Here are 19 films that contain phosphorus, each with its mean nearest-neighbour distance and electron affinity. None of these numbers is measured. They come from PBE calculations that I ran in SIESTA 5.4.2.

| crystal | crystal structure | film | mean nearest-neighbour distance (Å) | electron affinity (eV) |
|---|---|---|---|---|
| SrCaPBr(110) | P4/mmm | 9.2 Å | 2.961 | 2.1 |
| Lu2Sc2BiSb2P(11-20) | – | 9 Å, P at the surface | 2.747 | 3.7 |
| In3SbP2(11-20) | P3m1 | 6.6 Å | 2.637 | 4.3 |
| In2AsP(11-20) | R3m | 6.4 Å | 2.611 | 4.3 |
| Ga3Sb2P(110) | – | 13 Å, P at the surface | 2.569 | 4.3 |
| InP(10-10) | wurtzite | 14.5 Å | 2.565 | 4.1 |
| ZnSnSbP(110) | – | 9 Å, P at the surface | 2.549 | 4.5 |
| Cd2PCl(11-20) | P3m1 | 6.4 Å | 2.527 | 3.9 |
| TaNbAsP(010) | Imm2 | 3.4 Å | 2.470 | 4.8 |
| AlGaSbP(11-20) | R3m | 8.3 Å | 2.461 | 3.9 |
| Ga4BiSbP2(11-20) | – | 8 Å, Bi at the surface | 2.457 | 3.4 |
| Ga4SbAsP2(11-20) | – | 8 Å, As at the surface | 2.439 | 3.9 |
| Al2SbP(110) | – | 8 Å, Sb at the surface | 2.424 | 4.0 |
| Ga2SbP(11-20) | P3m1 | 4.1 Å | 2.423 | 3.6 |
| AlP(10-10) | wurtzite | 16.8 Å | 2.366 | 3.7 |
| ZnSiP2(11-20) | R3m | 7.6 Å | 2.255 | 4.6 |
| InBP2(11-20) | P3m1 | 3.6 Å | 2.068 | 4.2 |
| Ga2PN(11-20) | R3m | 5.3 Å | 2.049 | 4.4 |
| Al2B2PN3(010) | Cm | 4.0 Å | 1.673 | 4.4 |

Knowing the electron affinity of a crystal in this table does not help much in guessing its mean nearest-neighbour distance.